# Calculated maximum shift of a host atom and outward shift of the neighbours of point defects in crystals that contain fluorine

The table lists the maximum shift of a host atom and outward shift of the neighbours of 15 point defects in crystals that contain fluorine, calculated with PET-OMat-S+D3(BJ) in UPET.

```
crystal     crystal structure                                                                  defect  max. shift of a host atom (Å)  mean outward shift of neighbours (Å)
KLuF4                    R-3m                                            Lu vacancy, cell of 23 atoms                          1.728                                -0.085
RbSbF6                    R-3                                             F vacancy, cell of 23 atoms                          0.233                                -0.066
MgF2                 P4_2/mnm    F vacancy, +1.5% biaxial strain in the (001) plane, cell of 23 atoms                          0.034                                -0.018
CaF2                 fluorite                                             F vacancy, cell of 23 atoms                          0.011                                 0.011
RbBe2BO3F2                R32                                            Be vacancy, cell of 35 atoms                          0.367                                 0.085
BaLiGaF6                 P312                                             F vacancy, cell of 26 atoms                          0.370                                 0.087
K2NiF4                 I4/mmm                                             K vacancy, cell of 27 atoms                          0.164                                 0.096
CsCdF3       cubic perovskite                                            Cs vacancy, cell of 39 atoms                          0.098                                 0.098
SrF2                   I4/mmm  Sr vacancy, −2.25% biaxial strain in the (001) plane, cell of 23 atoms                          0.108                                 0.107
BiSbN2F2                 C2/c                                     Bi-on-Sb antisite, cell of 24 atoms                          0.200                                 0.118
PbF4                   I4/mmm                               F vacancy (2-fold site), cell of 24 atoms                          0.179                                 0.147
CsF                 rock salt                                             F vacancy, cell of 31 atoms                          0.158                                 0.158
KNiF3        cubic perovskite                                            Ni vacancy, cell of 39 atoms                          0.185                                 0.185
BaZnAsF                P4/nmm                                            Ba vacancy, cell of 31 atoms                          0.225                                 0.224
CaZnF4                 I4_1/a                                            Zn vacancy, cell of 23 atoms                          0.852                                 0.462
```

Of all entries, the Zn vacancy in CaZnF4 has the largest outward shift of the neighbours, 0.462 Å, and the Lu vacancy in KLuF4 the smallest, -0.085 Å. The outward shift of the neighbours does not follow the maximum shift of a host atom in any clear way here.